For 16 crystals that contain germanium, the Grüneisen parameter, linear thermal expansion coefficient at 300 K and maximum zone-centre phonon frequency without LO shift were calculated at the PBEsol level using VASP. The results are collected in the following table.

```
crystal        structure  Grüneisen parameter at 300 K  linear thermal expansion at 300 K (×10⁻⁶/K)  max. phonon at Γ, no LO shift (cm⁻¹)
GeSnSe4              I-4                          0.37                                         13.8                                277.93
SiGe                Pmma                          0.58                                          4.0                                479.86
YGe                 Cmcm                          1.56                                         10.9                                211.93
CaGe2               R-3m                          1.20                                         12.3                                225.61
MoGe2             I4/mmm                          1.86                                          9.0                                264.32
ZnGeAs2            I-42d                          0.73                                          6.1                                268.29
ZnCu2GeTe4         I-42m                          0.93                                          8.2                                221.64
CaMgGe      half-Heusler                          1.31                                         15.2                                225.78
MgGeSe3              R-3                          1.33                                         12.8                                261.86
CuGeP2             I-42d                          0.63                                          4.6                                356.93
V3Ge               Pm-3n                          1.55                                          7.7                                278.03
SiGe3O8             Immm                          1.24                                          5.3                                847.46
CaPd2Ge2          I4/mmm                          2.08                                         15.6                                235.42
TiPtGe      half-Heusler                          1.59                                          7.0                                247.63
Si5Ge3             P-4m2                          0.57                                          3.8                                474.66
SiGe2           I4_1/amd                          0.66                                          4.8                                398.41
```

The maximum zone-centre phonon frequency without LO shift and the linear thermal expansion coefficient at 300 K tend to run in opposite directions: where the maximum zone-centre phonon frequency without LO shift is higher, the linear thermal expansion coefficient at 300 K is usually smaller. Compare GeSnSe4 and ZnCu2GeTe4: the maximum zone-centre phonon frequency without LO shift is 277.93 cm⁻¹ for GeSnSe4 and 221.64 cm⁻¹ for ZnCu2GeTe4, so GeSnSe4 has the higher maximum zone-centre phonon frequency without LO shift. Its linear thermal expansion coefficient at 300 K, however, is larger: 13.8 ×10⁻⁶/K against 8.2 ×10⁻⁶/K. At one end of the maximum zone-centre phonon frequency without LO shift range stands SiGe3O8 with 847.46 cm⁻¹. At the other end stands YGe with 211.93 cm⁻¹.